**Calculated values of density, formation energy and volume per atom for crystals of three elements**

For 13 crystals of three elements, the table gives the density, formation energy and volume per atom as we calculate them with MACE-MPA-0, using MACE 0.3.16. We add the mean atomic mass from the formula. It is not a result of the calculations.

```
crystal             density (g/cm³)  mean atomic mass (u)  formation energy (eV/atom)  volume per atom (Å³)
NbAg3S4 (P-43m)                3.90                  68.1                     -0.4757                  29.0
Ga6P5N (P31m)                  4.26                  48.9                     -0.3644                  19.1
Mg3ZnO4 (Pmmm)                 4.29                  25.3                     -2.4860                   9.8
CsSnI3 (Cmcm)                  4.40                 126.5                     -1.1022                  47.7
Zn3HgS4 (P3m1)                 5.00                  65.6                     -0.6195                  21.8
Nb2MoSi6 (C222)                5.82                  50.0                     -0.5351                  14.3
Cd4SeS3 (Pm-3m)                6.01                  78.1                     -0.5008                  21.6
Li3Ga2Ag3 (P-6m2)              6.12                  60.5                     -0.2067                  16.4
CaFe2As2 (I4/mmm)              6.25                  60.3                     -0.5287                  16.0
Ga3RuC4 (Immm)                 6.78                  44.8                      0.6780                  11.0
Ta2ZnO6 (P4_2/mnm)             8.12                  58.1                     -2.7082                  11.9
Zn2GaNi3 (P4/mmm)              8.53                  62.8                     -0.3013                  12.2
AlIr2Si2 (P-3m1)              10.29                  93.5                     -0.6340                  15.1
```

The volume per atom ranges from 9.8 Å³ for Mg3ZnO4 to 47.7 Å³ for CsSnI3. As a tendency, the table pairs a higher mean atomic mass with a larger volume per atom. Zn2GaNi3 and Ga6P5N go against this tendency: Zn2GaNi3 has the higher mean atomic mass (62.8 u against 48.9 u), yet its volume per atom is smaller, 12.2 Å³ against 19.1 Å³.